**Computed longitudinal speed of sound, elastic constant C12 and mean nearest-neighbour distance of crystals that contain tellurium**

Listed below are the longitudinal speed of sound, elastic constant C12 and mean nearest-neighbour distance of 9 crystals that contain tellurium. The values were calculated with LAMMPS 22 Jul 2025 at the Stillinger-Weber level.

```
crystal,longitudinal speed of sound (km/s),C12 (GPa),mean nearest-neighbour distance (Å)
Hg4Te3Se (P-43m),2.820,36.8,2.71
Hg2TeSe (P3m1),2.878,36.8,2.68
Hg4TeSe3 (P3m1),2.929,37.7,2.65
Cd3HgTe4 (P-43m),3.235,33.0,2.80
ZnCdTe2 (I-42d),3.598,35.0,2.69
ZnTe (zinc blende),3.712,40.2,2.64
ZnTe (R3m),3.719,38.4,2.64
Zn6TeSe2S3 (P3m1),5.457,76.2,2.41
Zn5Te2S3 (R3m),5.614,94.7,2.42
```

Among the crystals listed, Zn5Te2S3 exhibits the highest elastic constant C12, at 94.7 GPa, while Cd3HgTe4 exhibits the lowest, at 33.0 GPa. As a general tendency, crystals whose elastic constant C12 is higher have a smaller mean nearest-neighbour distance. One counterexample is found in Hg4Te3Se, whose elastic constant C12 is higher than that of ZnCdTe2 (36.8 GPa against 35.0 GPa) while its mean nearest-neighbour distance is larger (2.71 Å against 2.69 Å). The mean elastic constant C12 is 56.9 GPa for the 5 members that contain zinc and 36.1 GPa for the remainder of the set.